Table of effective hole mass and band gap: crystals that contain hafnium

Calculated with RPBE in SIESTA, the effective hole mass and band gap of 8 crystals that contain hafnium are collected in the table below. The geometries used here were relaxed with PBEsol in an earlier step. The mean atomic mass column is derived from each formula rather than computed. RPBE usually gives band gaps below the measured values.

```
crystal     structure  hole mass (mₑ)  band gap (eV)  mean atomic mass (u)
HfSiC2           P3m1           1.358          0.838                  57.6
HfTiGe2O6        I4mm           0.648          1.586                  46.8
HfTiPb2O6      P4/mmm           0.452          1.676                  73.7
Ba2HfTiO6      P4/mmm           1.219          1.844                  59.7
Hf3Si2GeN8         Pm           1.585          2.133                  55.5
SrHfO3       P6_3/mmc           1.614          3.795                  62.8
HfSiO4       I4_1/amd           2.286          5.409                  45.1
HfSi3O8            P3           1.520          5.569                  32.6
```

In most pairs, the crystal with the larger effective hole mass also has the larger band gap. The tendency fails for HfSiC2 and HfTiPb2O6. Although HfSiC2 has the larger effective hole mass, 1.358 mₑ against 0.452 mₑ, its band gap of 0.838 eV is smaller than the 1.676 eV of HfTiPb2O6.

The 3 crystals that contain titanium have a mean band gap of 1.702 eV, the others one of 3.549 eV. At 5.569 eV, the band gap of HfSi3O8 is the largest in the set, and at 0.838 eV, that of HfSiC2 is the smallest.